Calculations with PBEsol in GPAW give the surface energy, mean nearest-neighbour distance and ionisation energy of the 6 films with (110) faces listed here.

```
crystal       crystal structure    film  surface energy (J/m²)  mean nearest-neighbour distance (Å)  ionisation energy (eV)
AlN(110)            zinc blende   6.2 Å                    2.4                                 1.83                    5.81
BP(110)             zinc blende   6.4 Å                    2.2                                 1.91                    5.77
ScInN2(110)              P4/mmm   9.1 Å                    1.1                                 2.21                    3.87
ZnS(110)            zinc blende  11.4 Å                    0.5                                 2.28                    6.04
AlCuTe2(110)              I-42d   8.5 Å                    0.4                                 2.54                    5.05
Ca2AuBi(110)            Heusler   5.3 Å                    0.6                                 3.03                    3.24
```

Crystals with a larger mean nearest-neighbour distance tend to have a lower surface energy. Ca2AuBi(110) and ZnS(110) go against this tendency. The mean nearest-neighbour distance of Ca2AuBi(110) is larger (3.03 Å against 2.28 Å), while its surface energy is higher: 0.6 J/m² against 0.5 J/m².